# Density of states near the Fermi level, net spin moment per atom and degree of spin polarisation near the Fermi level of crystals that contain nickel

Below are 9 crystals that contain nickel. The density of states near the Fermi level, net spin moment per atom and degree of spin polarisation near the Fermi level shown for them are LAK results from VASP. The geometries were fixed in advance. They had been relaxed with r2SCAN. Keep in mind that the mean atomic mass is not computed. It is fixed by the formula.

```
crystal,structure,mean atomic mass (u),DOS within 0.2 eV of the Fermi level (states/eV per atom),net moment per atom (μB),degree of spin polarisation (%)
Cr3NiAs4,P-3m1,64.30,0.264,1.266,73
Sr2NiReO6,I4/m,51.61,0.337,0.300,100
NiAg9,P-6m2,102.95,0.381,0.056,29
Cr3NiBi4,P-3m1,131.33,0.401,1.354,54
Co6NiPt,P-6m2,75.92,0.551,1.509,55
NiPd3,C2/c,94.49,0.687,0.499,62
Co7Ni,Pmm2,58.90,0.701,1.655,69
FeNiPt2,P3m1,126.17,0.963,1.087,64
AlCoNi,half-Heusler,48.20,1.204,0.765,69
```

- AlCoNi has the highest density of states near the Fermi level here, 1.204 states/eV per atom. Cr3NiAs4 has the lowest, 0.264 states/eV per atom.
- Does the density of states near the Fermi level follow the net spin moment per atom? In this table, not in any clear way.
- Group the crystals. The 3 that contain cobalt have a mean density of states near the Fermi level of 0.819 states/eV per atom. The remaining ones have a mean of 0.506 states/eV per atom.